**Comparing effective electron mass, mean nearest-neighbour distance and in-plane Young's modulus among single layers**

We begin with a table of 12 single layers. It shows the effective electron mass, mean nearest-neighbour distance and in-plane Young's modulus of each crystal, calculated in GPAW 26.7.0 with PBEsol.

| crystal | electron mass (mₑ) | mean nearest-neighbour distance (Å) | in-plane Young's modulus (N/m) |
|---|---|---|---|
| SnBiSbTe4 | 0.10 | 3.053 | 75.0 |
| BiSbTe3 | 0.09 | 3.033 | 55.4 |
| GeBi2Te4 | 0.10 | 2.998 | 81.5 |
| PbTe | 0.12 | 2.981 | 47.8 |
| CsF | 0.82 | 2.868 | 25.4 |
| NaSbBr4 | 0.46 | 2.813 | 14.4 |
| BiIO | 0.18 | 2.674 | 87.2 |
| Mg2IBr3 | 0.32 | 2.655 | 26.4 |
| ZnSnBr6 | 1.01 | 2.602 | 20.0 |
| In2SeS | 0.21 | 2.575 | 54.3 |
| ZrS2 | 0.46 | 2.547 | 76.0 |
| MoTeS | 0.65 | 2.505 | 109.2 |

- In most cases, a crystal whose mean nearest-neighbour distance is larger has an effective electron mass that is smaller.
- The tendency does not hold for every pair. Compare CsF and In2SeS: CsF has the larger mean nearest-neighbour distance (2.868 Å against 2.575 Å), while its effective electron mass is larger (0.82 mₑ against 0.21 mₑ).
- Of the crystals in the table, ZnSnBr6 has the largest effective electron mass, 1.01 mₑ, and BiSbTe3 has the smallest, 0.09 mₑ.